### Computed mean nearest-neighbour distance and band gap of films that contain selenium

Calculations with PBEsol in CP2K gave the mean nearest-neighbour distance and band gap for 11 films that contain selenium, which are tabulated below.

| crystal | crystal structure | film | mean nearest-neighbour distance (Å) | band gap (eV) |
|---|---|---|---|---|
| Sn3Se2O4(001) | – | 8 Å, Se at the surface | 2.186 | 0.55 |
| CdPbSe2(10-10) | P6_3mc | 11.0 Å | 2.713 | 1.21 |
| SnPbSeS(11-20) | R3m | 6.4 Å | 2.666 | 0.27 |
| Pb2SeS(100) | Pmn2_1 | 6.4 Å | 2.731 | 0.47 |
| Lu3Sc2Se5(110) | – | 10 Å, Sc at the surface | 2.682 | 0.00 |
| CdSe(11-20) | NiAs type | 4.1 Å | 2.766 | 1.29 |
| GeSb2Te2Se2(10-11) | R-3m | 3.5 Å | 2.779 | 0.00 |
| TlAuSe2(100) | I-4m2 | 9.1 Å | 2.648 | 0.00 |
| LaSe(110) | rock salt | 6.4 Å | 2.960 | 0.00 |
| Lu3Pb2Se5(110) | – | 10 Å, Pb at the surface | 2.795 | 0.00 |
| GeSnTeSe(11-20) | R3m | 6.3 Å | 2.671 | 0.34 |

We found no systematic connection between the band gap and the mean nearest-neighbour distance here. The mean nearest-neighbour distance ranged from 2.186 Å for Sn3Se2O4(001) to 2.960 Å for LaSe(110).